Minimum direct gap, density, volume per atom and Young's modulus of crystals that contain hafnium

For 10 crystals that contain hafnium, the minimum direct gap, density, volume per atom and Young's modulus were calculated with r2SCAN in VASP 6.6.1, and the results are collected below.

| crystal | minimum direct gap (eV) | density (g/cm³) | volume per atom (Å³) | Young's modulus (GPa) |
|---|---|---|---|---|
| HfPdSi (half-Heusler) | 1.8 | 9.48 | 18.276 | 175 |
| HfPbO3 (cubic perovskite) | 2.9 | 10.37 | 13.885 | 248 |
| ZrHfO4 (I4_1/a) | 4.9 | 8.30 | 11.125 | 184 |
| MgHfO3 (R3m) | 3.3 | 6.05 | 13.762 | 68 |
| HfO2 (rutile) | 4.5 | 9.40 | 12.398 | 288 |
| HfGeO4 (P-42_1m) | 3.2 | 8.02 | 10.878 | 317 |
| Hf2SiGeO8 (I-4m2) | 5.6 | 7.30 | 11.109 | 278 |
| HfS2 (Pca2_1) | 1.8 | 6.84 | 19.628 | 132 |
| KHfPBr2 (P-6m2) | 1.2 | 4.39 | 30.891 | 26 |
| HfNiSn (half-Heusler) | 1.4 | 10.57 | 18.629 | 215 |

Crystals with a higher Young's modulus tend to have a smaller volume per atom. HfNiSn and MgHfO3 provide a counterexample. The Young's modulus of HfNiSn is higher (215 GPa against 68 GPa), but the volume per atom of HfNiSn is larger (18.629 Å³ against 13.762 Å³). At 317 GPa, the Young's modulus of HfGeO4 is the highest in the table. At the other end stands KHfPBr2, whose Young's modulus of 26 GPa is the lowest. Among the crystals, 6 contain oxygen. Their Young's modulus averages 230 GPa, while that of the others averages 137 GPa.